Ionisation energy, electron affinity and minimum direct gap of films with (10-10) faces

Listed here are 12 films with (10-10) faces with their ionisation energy, electron affinity and minimum direct gap, all calculated at the WC level using SIESTA.

| crystal | crystal structure | film | ionisation energy (eV) | electron affinity (eV) | minimum direct gap (eV) |
|---|---|---|---|---|---|
| ZnSnF6(10-10) | R-3 | 7.6 Å | 8.0 | 6.24 | 1.731 |
| ZnO(10-10) | – | 11 Å, Zn at the surface | 6.0 | 4.88 | 1.104 |
| HgS(10-10) | wurtzite | 10.8 Å | 5.5 | 4.71 | 0.785 |
| Zn3CdO4(10-10) | – | 11 Å, Cd at the surface | 5.3 | 4.67 | 0.631 |
| CdS(10-10) | P6_3mc | 10.9 Å | 5.9 | 4.63 | 1.266 |
| Cd3Se2S(10-10) | – | 11 Å, S at the surface | 5.9 | 4.54 | 1.385 |
| CdSe(10-10) | – | 11 Å, Se at the surface | 5.7 | 4.50 | 1.245 |
| CdSn2Te3(10-10) | P-3m1 | 11.6 Å | 4.6 | 4.35 | 0.562 |
| Cd3TeSe2(10-10) | – | 11 Å, Te at the surface | 5.0 | 4.21 | 0.798 |
| MgZn3O4(10-10) | – | 11 Å, Mg at the surface | 5.2 | 3.78 | 1.389 |
| ZnS(10-10) | wurtzite | 9.8 Å | 6.0 | 3.43 | 2.553 |
| Na2LiF3(10-10) | P-3m1 | 8.2 Å | 6.4 | 1.09 | 5.370 |

The minimum direct gap ranges from 0.562 eV for CdSn2Te3(10-10) to 5.370 eV for Na2LiF3(10-10). On the whole, the minimum direct gap is larger where the ionisation energy is higher. Compare ZnO(10-10) and MgZn3O4(10-10): 6.0 eV against 5.2 eV for the ionisation energy, but 1.104 eV against 1.389 eV for the minimum direct gap, so the minimum direct gap of ZnO(10-10) is smaller despite its higher ionisation energy. Of the crystals listed, 6 contain cadmium. Their mean minimum direct gap is 0.981 eV, compared with 2.155 eV for the rest.